Computed volume per atom and density for crystals of space group Amm2

Here we compare 15 crystals of space group Amm2 by their volume per atom and density. Every value comes from a PBEsol calculation in VASP.

```
crystal        volume per atom (Å³)  density (g/cm³)
HfTaN2                         10.9            14.82
Fe6CoNi                        11.0             8.51
Co3Ni3W2                       11.3            13.24
Fe9NiPdPt                      11.9            10.01
Co5AuSn2                       13.3            11.36
Ni2Pd4Ge3                      13.8            10.19
YFeNi2Pt2                      15.1            11.94
Zr4Ta2NiGe2                    18.0             9.54
La2Zn6GeSn2                    20.4             7.26
CoAuSe2                        21.0             8.19
Ga3InP4                        21.4             4.35
Mg14SnSb                       22.8             2.65
Mg6SnSb                        23.0             3.49
ZrHf3Se8                       23.0             7.58
MnCu4HgGe2Te8                  27.4             6.34
```

MnCu4HgGe2Te8 has the largest volume per atom in the table, 27.4 Å³, while HfTaN2 has the smallest, 10.9 Å³. Where the density is higher, the volume per atom tends to be smaller. With a density of 11.94 g/cm³, YFeNi2Pt2 outranks Fe6CoNi at 8.51 g/cm³. Its volume per atom, however, comes out larger: 15.1 Å³ for YFeNi2Pt2 against 11.0 Å³ for Fe6CoNi. Why is YFeNi2Pt2 denser than Fe6CoNi when its volume per atom is larger? Its average atomic mass of 108.7 u outweighs the 56.6 u of Fe6CoNi, and since density is mean atomic mass divided by volume per atom, this accounts for it. Split the table in two: 6 crystals contain nickel and average a volume per atom of 13.5 Å³, and the remaining ones average 20.4 Å³.

Calculations like these say nothing about whether each crystal can be made, and some of the crystals are purely theoretical.